Band gap, ionisation energy and electron affinity for a set of films with (11-20) faces

For 8 films with (11-20) faces, we calculated the band gap, ionisation energy and electron affinity with LAK as implemented in VASP. Before these calculations, the structures were relaxed with PBE, which is a different method.

```
crystal          crystal structure              film  band gap (eV)  ionisation energy (eV)  electron affinity (eV)
TiSiC2(11-20)                  R3m             9.6 Å            1.0                   4.427                   3.383
SnPbTeSe(11-20)                R3m             6.7 Å            0.5                   4.476                   3.930
Si(11-20)                      R-3  16.5 Å, H-capped            0.7                   4.619                   3.880
GaInSb2(11-20)                 R3m            11.4 Å            0.7                   4.687                   3.960
SiGe2Sn(11-20)                 R3m   8.4 Å, H-capped            1.5                   4.760                   3.305
GaInSbAs(11-20)                R3m             8.8 Å            1.2                   4.969                   3.797
GaAlP2(11-20)                  R3m            11.7 Å            1.9                   5.970                   4.117
CdZnS2(11-20)                  R3m             8.0 Å            2.6                   6.450                   3.835
```

Of all crystals listed, GaAlP2(11-20) has the largest electron affinity (4.117 eV), while SiGe2Sn(11-20) has the smallest electron affinity (3.305 eV). For these crystals, knowing the electron affinity says little about the band gap. Separating the 3 crystals that contain silicon from the rest gives mean electron affinity values of 3.523 eV and 3.928 eV, respectively.